**Table of change in volume per atom, maximum gap near the Fermi level and distance to the site's neighbours for point defects in crystals that contain sulfur**

All values in the following table come from PBE+D3(BJ) calculations in GPAW 26.7.0 and give the change in volume per atom, maximum gap near the Fermi level and distance to the site's neighbours of 17 point defects in crystals that contain sulfur.

```json
[
  {"crystal": "Zr2Sn2SeS7", "crystal structure": "P3m1", "defect": "Ga-doped, cell of 36 atoms", "change in volume (%)": -2.75, "max. gap near the Fermi level (eV)": 0.38, "mean distance to neighbours (Å)": 2.491},
  {"crystal": "ZrHfSe2S2", "crystal structure": "P3m1", "defect": "N-doped, cell of 24 atoms", "change in volume (%)": -1.83, "max. gap near the Fermi level (eV)": 0.27, "mean distance to neighbours (Å)": 2.063},
  {"crystal": "GaS", "crystal structure": "P6_3/mmc", "defect": "Zn-doped, +0.8% biaxial strain in the (0001) plane, cell of 32 atoms", "change in volume (%)": -1.71, "max. gap near the Fermi level (eV)": 1.22, "mean distance to neighbours (Å)": 2.349},
  {"crystal": "In2SeS", "crystal structure": "P6_3mc", "defect": "Ga-doped, cell of 32 atoms", "change in volume (%)": -1.03, "max. gap near the Fermi level (eV)": 0.62, "mean distance to neighbours (Å)": 2.529},
  {"crystal": "Ga2SeS", "crystal structure": "P3m1", "defect": "12.5% Zn", "change in volume (%)": -1.03, "max. gap near the Fermi level (eV)": 0.69, "mean distance to neighbours (Å)": 2.402},
  {"crystal": "W4SeS7", "crystal structure": "Pm", "defect": "7.14% P", "change in volume (%)": -0.92, "max. gap near the Fermi level (eV)": 0.59, "mean distance to neighbours (Å)": 2.421},
  {"crystal": "MoSeS", "crystal structure": "P3m1", "defect": "8.33% V", "change in volume (%)": -0.87, "max. gap near the Fermi level (eV)": 0.26, "mean distance to neighbours (Å)": 2.362},
  {"crystal": "W2SeS3", "crystal structure": "P-3m1", "defect": "5.56% F", "change in volume (%)": -0.69, "max. gap near the Fermi level (eV)": 0.49, "mean distance to neighbours (Å)": 2.299},
  {"crystal": "WMo3S8", "crystal structure": "P-6m2", "defect": "8.33% Re", "change in volume (%)": -0.42, "max. gap near the Fermi level (eV)": 0.40, "mean distance to neighbours (Å)": 2.392},
  {"crystal": "WS2", "crystal structure": "P6_3/mmc", "defect": "Mo-doped, +2.4% biaxial strain in the (0001) plane, cell of 24 atoms", "change in volume (%)": -0.08, "max. gap near the Fermi level (eV)": 0.69, "mean distance to neighbours (Å)": 2.424},
  {"crystal": "WMo3Se2S6", "crystal structure": "Pmm2", "defect": "Br-doped, cell of 24 atoms", "change in volume (%)": 0.02, "max. gap near the Fermi level (eV)": 0.52, "mean distance to neighbours (Å)": 2.607},
  {"crystal": "Mo4Se7S", "crystal structure": "P3m1", "defect": "8.33% Nb", "change in volume (%)": 0.24, "max. gap near the Fermi level (eV)": 0.32, "mean distance to neighbours (Å)": 2.556},
  {"crystal": "Mo2SeS3", "crystal structure": "P3m1", "defect": "Br-doped, cell of 24 atoms", "change in volume (%)": 0.89, "max. gap near the Fermi level (eV)": 0.55, "mean distance to neighbours (Å)": 2.600},
  {"crystal": "ZrHfS4", "crystal structure": "P2/m", "defect": "Sb-doped, cell of 24 atoms", "change in volume (%)": 0.90, "max. gap near the Fermi level (eV)": 0.75, "mean distance to neighbours (Å)": 2.596},
  {"crystal": "Bi4Te3S3", "crystal structure": "R3m", "defect": "Cl-doped, cell of 30 atoms", "change in volume (%)": 0.91, "max. gap near the Fermi level (eV)": 0.31, "mean distance to neighbours (Å)": 3.103},
  {"crystal": "WSeS", "crystal structure": "P-6m2", "defect": "Sb-doped, cell of 36 atoms", "change in volume (%)": 1.36, "max. gap near the Fermi level (eV)": 0.56, "mean distance to neighbours (Å)": 2.743},
  {"crystal": "Sn3Se5S", "crystal structure": "P3m1", "defect": "I-doped, cell of 36 atoms", "change in volume (%)": 2.69, "max. gap near the Fermi level (eV)": 0.40, "mean distance to neighbours (Å)": 3.050}
]
```

Of all the crystals in the table, Cl-doped Bi4Te3S3 has the largest distance to the site's neighbours at 3.103 Å, while N-doped ZrHfSe2S2 has the smallest at 2.063 Å. Sorting the table by change in volume per atom shows the distance to the site's neighbours mostly rising with it, so crystals with a larger change in volume per atom usually have a larger distance to the site's neighbours. The tendency does not hold for W2SeS3 with 5.56% F and Ga-doped Zr2Sn2SeS7. Although the change in volume per atom of W2SeS3 with 5.56% F is larger (-0.69 % against -2.75 %), its distance to the site's neighbours is smaller than that of Ga-doped Zr2Sn2SeS7 (2.299 Å against 2.491 Å). WMo3S8 with 8.33% Re and Ga-doped In2SeS also go against the tendency. The change in volume per atom of WMo3S8 with 8.33% Re is larger at -0.42 %, compared with -1.03 % for Ga-doped In2SeS, but its distance to the site's neighbours is smaller, 2.392 Å against 2.529 Å.